**Exercise: comparing minimum direct gaps across crystals that contain hafnium**

Here we look at 7 crystals that contain hafnium. Their minimum direct gaps were calculated with HSEsol, using the unnamed code, and are collected in the table. The crystal structures used here had been relaxed beforehand with PBEsol. The mean atomic mass is not a result of the calculations. It follows directly from the chemical formula.

| crystal | mean atomic mass (u) | minimum direct gap (eV) |
|---|---|---|
| Ba2HfTiSe6 (Fm-3m) | 97.5 | 0.2 |
| ZrHf2SiO8 (Pmm2) | 50.4 | 3.2 |
| HfTiO4 (Cmmm) | 48.4 | 3.8 |
| HfTiO4 (P-4m2) | 48.4 | 4.0 |
| Hf3CO8 (R3m) | 56.3 | 5.1 |
| Zr4HfO10 (R-3m) | 46.9 | 5.3 |
| HfO2 (Pca2_1) | 70.2 | 6.3 |

Looking down the minimum direct gap column, the largest value belongs to HfO2 (6.3 eV) and the smallest to Ba2HfTiSe6 (0.2 eV). Knowing the minimum direct gap of a crystal here tells us little about its mean atomic mass.